VASP calculations at the PBEsol level supplied the density, volume per atom and formation energy of the 8 crystals that contain phosphorus collected here. Mean atomic masses are fixed by the formula alone and are not outputs of the calculations.

\begin{tabular}{lrrrrr}
\hline
crystal & structure & mean atomic mass (u) & density (g/cm³) & volume per atom (Å³) & formation energy (eV/atom) \\
\hline
EuZn2AsP & P3m1 & 77.7 & 6.5 & 19.784 & -0.72 \\
In5Sb2P3 & I-4m2 & 91.1 & 5.2 & 28.854 & -0.10 \\
SnP2 & Pa-3 & 60.2 & 4.8 & 20.783 & -0.03 \\
ZnSiP2 & P4/mmm & 38.9 & 4.4 & 14.537 & 0.36 \\
LiNbP2 & R-3m & 40.4 & 4.1 & 16.264 & -0.60 \\
Al2In3P5 & R3m & 55.3 & 3.9 & 23.343 & -0.32 \\
GaB3P4 & Amm2 & 28.3 & 3.5 & 13.561 & -0.21 \\
Mg2GeSnP4 & I-4 & 45.5 & 3.2 & 23.350 & -0.29 \\
\hline
\end{tabular}

As a rule, though not without exceptions, the mean atomic mass is higher where the volume per atom is larger. One pair that goes against it is Mg2GeSnP4 and EuZn2AsP. Although Mg2GeSnP4 has the larger volume per atom, 23.350 Å³ compared with 19.784 Å³, its mean atomic mass of 45.5 u is lower than the 77.7 u of EuZn2AsP. No other crystal in the table reaches the volume per atom of In5Sb2P3, 28.854 Å³, and none falls below that of GaB3P4, 13.561 Å³.